### Maximum shift of a host atom and outward shift of the neighbours of aluminium vacancies

This entry collects calculated values of the maximum shift of a host atom and outward shift of the neighbours for 10 aluminium vacancies. All calculations were carried out in the chgnet package at the CHGNet 0.3.0 level.

```
crystal    crystal structure                                      defect  max. shift of a host atom (Å)  mean outward shift of neighbours (Å)
AlIr               CsCl type                Al vacancy, cell of 31 atoms                           0.04                                 -0.01
Al                  P6_3/mmc  Al vacancy (site 2 of 2), cell of 47 atoms                           0.06                                 -0.05
Al4GaAsP4                R3m  Al vacancy (site 3 of 4), cell of 69 atoms                           0.09                                  0.04
NaAlSi2O6               C2/c                Al vacancy, cell of 39 atoms                           0.27                                  0.14
MnAl2O4               spinel                Al vacancy, cell of 27 atoms                           0.33                                  0.26
Al3InN4                P-43m                Al vacancy, cell of 31 atoms                           0.36                                  0.33
Al3As2P                 P3m1  Al vacancy (site 1 of 6), cell of 35 atoms                           0.37                                 -0.15
ScAl3O6                   R3  Al vacancy (site 3 of 3), cell of 39 atoms                           0.38                                  0.19
GaAlAs2                 P3m1  Al vacancy (site 3 of 3), cell of 35 atoms                           0.56                                 -0.38
AlFe2BiO6                 R3                Al vacancy, cell of 39 atoms                           0.95                                  0.33
```

No consistent relation between the maximum shift of a host atom and the outward shift of the neighbours can be seen in these data. Separating the 3 crystals that contain arsenic from the others gives mean outward shift of the neighbours values of -0.16 Å and 0.17 Å respectively.